The 7 films that contain germanium in the table are listed with their surface energy and work function. These were obtained from calculations with r2SCAN in VASP.

| crystal | crystal structure | film | surface energy (J/m²) | work function (eV) |
|---|---|---|---|---|
| LaIrGe3(100) | I4mm | 8.8 Å | 1.06 | 4.18 |
| MoGeO2(11-20) | R-3m | 4.2 Å | 1.25 | 3.80 |
| ScAgGe(10-10) | P-62m | 9.8 Å | 1.52 | 4.25 |
| NiGe(010) | Pnma | 5.1 Å | 1.55 | 4.55 |
| IrGe(001) | Pnma | 9.4 Å | 1.64 | 4.65 |
| TiNbSi2Ge2(100) | C2 | 8.5 Å | 1.73 | 4.27 |
| NiRuGe2(010) | Pmn2_1 | 16.8 Å | 2.44 | 4.50 |

The surface energy and the work function tend to rise together. An exception: TiNbSi2Ge2(100), with a higher surface energy than NiGe(010) (1.73 J/m² against 1.55 J/m²), has a work function of 4.27 eV, which is smaller than the 4.55 eV of NiGe(010).